Using FLEUR with PBE, we calculated the Fermi velocity and density of states near the Fermi level of 14 crystals of space group I4/mmm. The table summarises these values. Before these calculations, the structures were relaxed with a different method, r2SCAN. Unlike the other columns, the mean atomic mass needs no calculation of the crystal. The formula fixes it.

<table>
<tr><th>crystal</th><th>mean Fermi velocity (×10⁵ m/s)</th><th>DOS within 0.2 eV of the Fermi level (states/eV per atom)</th><th>mean atomic mass (u)</th></tr>
<tr><td>Cu2Ir</td><td>3.75</td><td>0.881</td><td>106.44</td></tr>
<tr><td>Cu2Ru</td><td>4.19</td><td>0.808</td><td>76.05</td></tr>
<tr><td>IrRe3</td><td>5.68</td><td>0.748</td><td>187.71</td></tr>
<tr><td>NbPd3</td><td>4.49</td><td>0.482</td><td>103.04</td></tr>
<tr><td>Si2Sn</td><td>11.71</td><td>0.473</td><td>58.29</td></tr>
<tr><td>ScCu2</td><td>5.03</td><td>0.399</td><td>57.35</td></tr>
<tr><td>Cu2Pt</td><td>7.88</td><td>0.369</td><td>107.39</td></tr>
<tr><td>Zn3Sn</td><td>13.56</td><td>0.359</td><td>78.71</td></tr>
<tr><td>MgCu2</td><td>9.92</td><td>0.334</td><td>50.47</td></tr>
<tr><td>Zn3Cd</td><td>13.53</td><td>0.333</td><td>77.14</td></tr>
<tr><td>Zn3Ge</td><td>12.99</td><td>0.319</td><td>67.19</td></tr>
<tr><td>CdCu2</td><td>11.09</td><td>0.302</td><td>79.83</td></tr>
<tr><td>Zn3In</td><td>15.38</td><td>0.295</td><td>77.74</td></tr>
<tr><td>ZnCu2</td><td>10.96</td><td>0.293</td><td>64.16</td></tr>
</table>

Crystals with a higher Fermi velocity mostly have a lower density of states near the Fermi level, although this is a tendency rather than a strict rule. Not every pair follows this. Although Zn3Sn has a higher Fermi velocity than ZnCu2 (13.56 ×10⁵ m/s against 10.96 ×10⁵ m/s), its density of states near the Fermi level is higher (0.359 states/eV per atom against 0.293 states/eV per atom). We see the same kind of departure when comparing Si2Sn with MgCu2. Here Si2Sn has the higher Fermi velocity, 11.71 ×10⁵ m/s as opposed to 9.92 ×10⁵ m/s, and yet its density of states near the Fermi level (0.473 states/eV per atom) is higher than that of MgCu2 (0.334 states/eV per atom). For the 5 crystals that contain zinc, the mean density of states near the Fermi level comes to 0.320 states/eV per atom. The remaining crystals average 0.533 states/eV per atom.